# Table of substitution energy and distance to the site's neighbours for point defects in crystals that contain arsenic

I used UPET with PET-MAD-S 1.6 to calculate the substitution energy and distance to the site's neighbours of 7 point defects in crystals that contain arsenic. The table collects the results.

| crystal | crystal structure | defect | substitution energy (eV) | mean distance to neighbours (Å) |
|---|---|---|---|---|
| ZnSiAs2 | R3m | Sb-doped, cell of 28 atoms | 2.618 | 2.710 |
| In2AsP | R3m | Cd-doped, +3% biaxial strain in the (0001) plane, cell of 28 atoms | 0.816 | 2.639 |
| In4AsP3 | P-43m | Si-doped, cell of 32 atoms | 1.602 | 2.548 |
| AlGaAsP | Pmm2 | Hg-doped, cell of 32 atoms | 1.981 | 2.542 |
| Ga3Sb2As | P3m1 | P-doped, cell of 24 atoms | -0.366 | 2.425 |
| BeGeAs2 | R3m | B-doped, cell of 28 atoms | 1.240 | 2.158 |
| Ag3AsO4 | P-43n | P-doped, cell of 32 atoms | -3.809 | 1.553 |

The distance to the site's neighbours of Sb-doped ZnSiAs2, 2.710 Å, is the largest in the table, and that of P-doped Ag3AsO4, 1.553 Å, is the smallest. I find that a larger distance to the site's neighbours usually goes with a higher substitution energy here. One deviation concerns Cd-doped In2AsP and Hg-doped AlGaAsP: with 2.639 Å against 2.542 Å, Cd-doped In2AsP has the larger distance to the site's neighbours, yet its substitution energy, 0.816 eV, is lower than the 1.981 eV of Hg-doped AlGaAsP. The 3 crystals that contain phosphorus have a mean distance to the site's neighbours of 2.576 Å, the others one of 2.212 Å. The defects carry no charge, and each energy assumes that atoms are exchanged with the pure elements.